For 15 single layers, we calculated band gap and mean nearest-neighbour distance with PBEsol in Quantum ESPRESSO 7.5. The results are in the table.

```
crystal     band gap (eV)  mean nearest-neighbour distance (Å)
CaSn3O4              1.88                               2.1671
NiSBr                0.00                               2.2736
Cr3S4                0.00                               2.3531
ReWS4                0.00                               2.3817
Mo2SeS3              1.73                               2.4078
NbMoSeS3             0.00                               2.4266
Ga2PBr               0.00                               2.4409
CrSe2                0.00                               2.4535
TiTeS                0.00                               2.5160
GeSe2                0.00                               2.5518
TiWTeSe3             0.00                               2.5600
LiSbSe2              0.00                               2.6631
Zr4Te3Se4S           0.00                               2.6739
Zr2Te3Se             0.00                               2.7945
InSbTe2S             0.45                               2.8326
```

The mean nearest-neighbour distance is largest for InSbTe2S, with 2.8326 Å, and smallest for CaSn3O4, with 2.1671 Å. We see no clear link between the band gap and the mean nearest-neighbour distance here.